**The densities of states near the Fermi level of crystals that contain calcium**

The following table contains the densities of states near the Fermi level of 10 crystals that contain calcium. These values were obtained by calculation with r2SCAN, run in GPAW 26.7.0. The crystal structures had been relaxed with PBEsol before these calculations were made. The mean atomic mass was determined from the chemical formula and not from the calculations.

```
crystal,mean atomic mass (u),DOS within 0.2 eV of the Fermi level (states/eV per atom)
CaPd2Ge2 (I4/mmm),80,0.48
CaFe2As2 (I4/mmm),60,0.44
CaHg (CsCl type),120,0.51
CaPd (CsCl type),73,0.35
CaNi2As2 (I4/mmm),61,0.47
CaTaFe4 (F-43m),74,0.35
CaNiGeH (P4/nmm),43,0.33
CaPd2As2 (I4/mmm),81,0.35
CaYGeH (P-6m2),51,0.09
CaPd2 (cubic Laves),84,0.49
```

- Of the crystals in the table, CaHg had the highest density of states near the Fermi level, at 0.51 states/eV per atom, and CaYGeH the lowest, at 0.09 states/eV per atom.
- A higher density of states near the Fermi level was usually found in the crystals whose mean atomic mass was higher.
- One exception was CaPd2As2, whose mean atomic mass of 81 u was higher than the 61 u of CaNi2As2, while its density of states near the Fermi level, 0.35 states/eV per atom, was lower than that of CaNi2As2, 0.47 states/eV per atom.
- CaPd and CaFe2As2 formed another exception. Even though CaPd showed a higher mean atomic mass than CaFe2As2 (73 u and 60 u), the density of states near the Fermi level calculated for CaPd, 0.35 states/eV per atom, was lower than the 0.44 states/eV per atom calculated for CaFe2As2.
- Splitting the table gave a mean density of states near the Fermi level of 0.30 states/eV per atom for the 3 crystals that contain germanium and of 0.42 states/eV per atom for the others.